**Calculated values: maximum atomic spin moment and degree of spin polarisation near the Fermi level of crystals that contain vanadium**

Calculations with revPBE in SIESTA 5.4.2 supplied the maximum atomic spin moment and degree of spin polarisation near the Fermi level of the 7 crystals that contain vanadium shown in the table. The crystal structures were relaxed beforehand with PBEsol. The column for mean atomic mass reflects only the formula of each crystal, not any calculated property.

```
crystal       structure  max. spin moment of an atom (μB)  degree of spin polarisation (%)  mean atomic mass (u)
VBiSe4             Cmmm                              1.23                            39.63                    96
VW2N3              Immm                              1.67                            39.41                    77
Hf2VMn4W           R-3m                              0.31                            35.33                   101
Nb2VN3             Immm                              1.29                            28.60                    46
Ta2VN3             Immm                              1.40                            24.96                    76
V3C2F             P-4m2                              0.74                            15.46                    33
VNi2Pd3SiGe2         Pm                              1.30                            15.21                    73
```

Among the crystals listed, VBiSe4 has the highest degree of spin polarisation near the Fermi level, at 39.63 %, and VNi2Pd3SiGe2 the lowest degree of spin polarisation near the Fermi level, at 15.21 %. The mean atomic mass and the degree of spin polarisation near the Fermi level tend to rise together in this table. Hf2VMn4W has a higher mean atomic mass than VBiSe4 (101 u against 96 u), yet its degree of spin polarisation near the Fermi level is lower, at 35.33 % against 39.63 %. The mean atomic mass hardly distinguishes VW2N3 from Ta2VN3, at 77 u and 76 u, whereas the degree of spin polarisation near the Fermi level differs clearly: 39.41 % against 24.96 %.